# Films that contain arsenic: mean nearest-neighbour distance, work function, density of states near the Fermi level and maximum atomic spin moment

Here are 10 films that contain arsenic with their mean nearest-neighbour distance, work function, density of states near the Fermi level and maximum atomic spin moment, all calculated with PBEsol in Quantum ESPRESSO.

| crystal | crystal structure | film | mean nearest-neighbour distance (Å) | work function (eV) | DOS within 0.2 eV of the Fermi level (states/eV per atom) | max. spin moment of an atom (μB) |
|---|---|---|---|---|---|---|
| BaNbMnAs2(100) | I-4m2 | 4.0 Å | 2.60 | 4.031 | 0.517 | 3.02 |
| NbMnAs2(11-20) | P-3m1 | 3.4 Å | 2.48 | 4.999 | 0.519 | 3.29 |
| MnCuAs(100) | P4/nmm | 8.9 Å | 2.42 | 4.487 | 0.632 | 3.13 |
| MnNiAs2(11-20) | – | 7 Å, Mn at the surface | 2.39 | 4.782 | 0.674 | 2.33 |
| MnAs(100) | Pnma | 5.4 Å | 2.42 | 4.700 | 0.698 | 2.99 |
| CaCo2As2(101) | – | 11 Å, As at the surface | 2.38 | 4.604 | 0.700 | 0.17 |
| BaCr2As2(101) | I4/mmm | 11.5 Å | 2.59 | 4.064 | 0.720 | 2.95 |
| BaMn2AsP(101) | – | 7 Å, As at the surface | 2.45 | 4.088 | 0.786 | 2.74 |
| Ca3Co6Sb2As4(101) | – | 11 Å, Sb at the surface | 2.42 | 4.488 | 0.806 | 0.03 |
| CdCoAs(100) | P4/nmm | 6.0 Å | 2.46 | 4.537 | 0.820 | 0.00 |

The maximum atomic spin moment and the density of states near the Fermi level mostly run against each other. A larger maximum atomic spin moment usually comes with a lower density of states near the Fermi level. BaCr2As2(101) and MnNiAs2(11-20) go against this: BaCr2As2(101) has the larger maximum atomic spin moment (2.95 μB against 2.33 μB), yet its density of states near the Fermi level is higher, 0.720 states/eV per atom against 0.674 states/eV per atom. The maximum atomic spin moment hardly separates BaNbMnAs2(100) (3.02 μB) from MnAs(100) (2.99 μB), while the density of states near the Fermi level does: 0.517 states/eV per atom for BaNbMnAs2(100), 0.698 states/eV per atom for MnAs(100). NbMnAs2(11-20) has the largest maximum atomic spin moment in the table, 3.29 μB, and CdCoAs(100) the smallest, 0.00 μB. The crystals that contain cobalt (3 of them) have a mean maximum atomic spin moment of 0.07 μB, the others one of 2.92 μB.